The entries of the following table give the electronic permittivity and birefringence of 9 crystals that contain zinc, as computed with r2SCAN in the unnamed plane-wave code. The mean atomic mass given in the table is not a calculated result but follows directly from the chemical formula.

```json
[
  {"crystal": "MgZnF4", "structure": "I4_1md", "electronic relative permittivity": 2.17, "birefringence, extraordinary less ordinary index": 0.0206, "mean atomic mass (u)": 28},
  {"crystal": "ZnO2", "structure": "Pa-3", "electronic relative permittivity": 3.79, "birefringence, extraordinary less ordinary index": 0.0000, "mean atomic mass (u)": 32},
  {"crystal": "ZnF2", "structure": "rutile", "electronic relative permittivity": 2.42, "birefringence, extraordinary less ordinary index": 0.0317, "mean atomic mass (u)": 34},
  {"crystal": "ZnF2", "structure": "P4_2/mnm", "electronic relative permittivity": 2.42, "birefringence, extraordinary less ordinary index": 0.0317, "mean atomic mass (u)": 34},
  {"crystal": "Ba3Nb2ZnO9", "structure": "P-3m1", "electronic relative permittivity": 4.72, "birefringence, extraordinary less ordinary index": -0.0251, "mean atomic mass (u)": 54},
  {"crystal": "Ba2ZnMoO6", "structure": "Fm-3m", "electronic relative permittivity": 4.92, "birefringence, extraordinary less ordinary index": 0.0000, "mean atomic mass (u)": 53},
  {"crystal": "Zn2AlAgS4", "structure": "I-42m", "electronic relative permittivity": 5.41, "birefringence, extraordinary less ordinary index": -0.0312, "mean atomic mass (u)": 49},
  {"crystal": "Sr2ZnWO6", "structure": "I4/m", "electronic relative permittivity": 4.39, "birefringence, extraordinary less ordinary index": 0.0100, "mean atomic mass (u)": 52},
  {"crystal": "Zn2GaAgS4", "structure": "I-42m", "electronic relative permittivity": 5.85, "birefringence, extraordinary less ordinary index": -0.0203, "mean atomic mass (u)": 55}
]
```

Averaged over the 3 crystals that contain fluorine, the birefringence is 0.0280, compared with -0.0111 for the others. The birefringence and the electronic permittivity broadly move in opposite directions. Where the birefringence is higher, the electronic permittivity is usually lower. A counterexample is provided by ZnF2 (rutile), whose birefringence of 0.0317 is higher than the 0.0206 of MgZnF4, while its electronic permittivity of 2.42 is higher than that of MgZnF4, which is 2.17.